Computed substitution energy and maximum gap near the Fermi level for gallium-doped crystals

The substitution energy and maximum gap near the Fermi level of 7 gallium-doped crystals were computed at the PBEsol level with Quantum ESPRESSO 7.5. The table below gives the results.

| crystal | crystal structure | defect | substitution energy (eV) | max. gap near the Fermi level (eV) |
|---|---|---|---|---|
| Si5SnC6 | Pm | Ga-doped, cell of 24 atoms | 2.3 | 1.049 |
| GeSn3O8 | Immm | Ga-doped, cell of 24 atoms | 1.4 | 1.153 |
| Zn2GeSnO6 | R3 | Ga-doped, cell of 40 atoms | 1.3 | 1.514 |
| CdZnS2 | R3m | Ga-doped, cell of 28 atoms | 1.2 | 1.025 |
| Si2GeN4 | Pm | Ga-doped, cell of 28 atoms | 1.1 | 3.625 |
| MgZnO2 | Amm2 | Ga-doped, cell of 24 atoms | 0.9 | 1.367 |
| SnSe2 | – | Ga-doped, sheet, cell of 36 atoms | 0.8 | 0.627 |

Of all entries, Ga-doped Si2GeN4 gave the largest maximum gap near the Fermi level (3.625 eV) and Ga-doped SnSe2 the smallest (0.627 eV). Across the entries, the substitution energy and the maximum gap near the Fermi level varied without a clear pattern between them.

The defects were neutral, and their energies refer to atoms exchanged with the pure elements.